# Films that contain tellurium: electron affinity, minimum direct gap and ionisation energy

Each of the 12 films that contain tellurium in the table was calculated with LDA in GPAW 26.7.0, and the columns give the electron affinity, minimum direct gap and ionisation energy that came out.

| crystal | crystal structure | film | electron affinity (eV) | minimum direct gap (eV) | ionisation energy (eV) |
|---|---|---|---|---|---|
| Hg3TeS2(11-20) | P3m1 | 4.3 Å | 4.3 | 1.2 | 5.466 |
| Cd3Te2Se(11-20) | P3m1 | 8.9 Å | 4.2 | 1.3 | 5.519 |
| CdHgTeSe(11-20) | P3m1 | 4.4 Å | 3.9 | 1.7 | 5.660 |
| InTlTe2(101) | I4/mcm | 8.1 Å | 4.2 | 1.0 | 4.908 |
| ScIn3Te4(100) | I-42m | 12.4 Å | 4.8 | 0.5 | 5.212 |
| Cd2TeS(11-20) | P3m1 | 4.3 Å | 3.7 | 2.2 | 5.947 |
| SnPbTe2(11-20) | R-3m | 4.5 Å | 4.0 | 0.8 | 4.692 |
| ZnHg2Te3(010) | – | 13 Å, Te at the surface | 4.4 | 0.6 | 5.057 |
| Cs2TeCl6(111) | Fm-3m | 11.6 Å | 3.7 | 2.6 | 6.114 |
| MgZn2TeS2(010) | – | 12 Å, Te at the surface | 3.6 | 1.1 | 4.723 |
| ZnTe(110) | zinc blende | 6.4 Å | 4.0 | 1.8 | 5.332 |
| ZnHg2Te2Se(010) | – | 13 Å, Se at the surface | 4.8 | 0.4 | 5.202 |

A smaller electron affinity is usually found in the crystals with a larger minimum direct gap, although not in every case. The tendency does not hold for ZnTe(110) and MgZn2TeS2(010). The minimum direct gap of ZnTe(110) is larger, 1.8 eV compared with 1.1 eV, but its electron affinity, 4.0 eV, is larger than that of MgZn2TeS2(010), 3.6 eV. In the minimum direct gap column the two ends are Cs2TeCl6(111) and ZnHg2Te2Se(010): Cs2TeCl6(111) has the largest minimum direct gap with 2.6 eV, and ZnHg2Te2Se(010) the smallest minimum direct gap with 0.4 eV.